The mean nearest-neighbour distance, formation energy and density given below for 9 crystals of space group R3m that contain nitrogen were obtained from WC calculations performed with SIESTA 5.4.2. We note that the mean atomic mass follows from the composition and was not computed.

```json
[
  {"crystal": "GaInAsN", "mean nearest-neighbour distance (Å)": 2.15, "formation energy (eV/atom)": -0.18, "density (g/cm³)": 5.88, "mean atomic mass (u)": 68},
  {"crystal": "Zr2Nb2VN5", "mean nearest-neighbour distance (Å)": 2.19, "formation energy (eV/atom)": -1.67, "density (g/cm³)": 7.58, "mean atomic mass (u)": 49},
  {"crystal": "YInN2", "mean nearest-neighbour distance (Å)": 2.20, "formation energy (eV/atom)": -0.94, "density (g/cm³)": 5.68, "mean atomic mass (u)": 58},
  {"crystal": "ZrRuSiN", "mean nearest-neighbour distance (Å)": 2.23, "formation energy (eV/atom)": -0.62, "density (g/cm³)": 6.89, "mean atomic mass (u)": 59},
  {"crystal": "MgGeN2", "mean nearest-neighbour distance (Å)": 1.89, "formation energy (eV/atom)": -0.57, "density (g/cm³)": 4.23, "mean atomic mass (u)": 31},
  {"crystal": "Ge2SnN4", "mean nearest-neighbour distance (Å)": 2.01, "formation energy (eV/atom)": -0.11, "density (g/cm³)": 6.64, "mean atomic mass (u)": 46},
  {"crystal": "ZrWSiN", "mean nearest-neighbour distance (Å)": 2.28, "formation energy (eV/atom)": -0.65, "density (g/cm³)": 9.32, "mean atomic mass (u)": 79},
  {"crystal": "InAlN2", "mean nearest-neighbour distance (Å)": 1.96, "formation energy (eV/atom)": -0.77, "density (g/cm³)": 5.38, "mean atomic mass (u)": 42},
  {"crystal": "Sc4In3N7", "mean nearest-neighbour distance (Å)": 2.27, "formation energy (eV/atom)": -1.32, "density (g/cm³)": 6.20, "mean atomic mass (u)": 44}
]
```

ZrWSiN shows the largest mean nearest-neighbour distance of all entries, 2.28 Å. At the other end of the range lies MgGeN2, with 1.89 Å. Crystals with a larger mean nearest-neighbour distance generally also have a higher density, although the trend is not without exceptions. YInN2 and Ge2SnN4 depart from this trend: YInN2 has the larger mean nearest-neighbour distance (2.20 Å against 2.01 Å), yet its density is lower (5.68 g/cm³ against 6.64 g/cm³). Although the mean nearest-neighbour distance is nearly identical for ZrWSiN (2.28 Å) and Sc4In3N7 (2.27 Å), their densities differ markedly, at 9.32 g/cm³ and 6.20 g/cm³.